On the formation energy and effective hole mass of crystals of space group P3m1

Collected below are the formation energy and effective hole mass of 7 crystals of space group P3m1, obtained from rMS-RPBEl calculations carried out with VASP.

| crystal | formation energy (eV/atom) | hole mass (mₑ) |
|---|---|---|
| InBN2 | 0.335 | 0.343 |
| MgHgS2 | −0.731 | 0.349 |
| AlBN2 | −0.821 | 0.774 |
| GaBN2 | −0.310 | 0.673 |
| MgCdS2 | −0.992 | 0.580 |
| ScBN2 | −0.522 | 1.229 |
| MgZnS2 | −1.047 | 0.558 |

Of the crystals listed, InBN2 has the highest formation energy, at 0.335 eV/atom, and MgZnS2 the lowest, at −1.047 eV/atom. Ordering the crystals by formation energy does not bring any clear order into their values of effective hole mass. In the series MgZnS2 −1.047 eV/atom, MgCdS2 −0.992 eV/atom, MgHgS2 −0.731 eV/atom, one element is replaced at each step by the next member down its group, and the formation energy rises each time. The 3 crystals that contain sulfur have a mean formation energy of −0.923 eV/atom, compared with −0.330 eV/atom for the rest.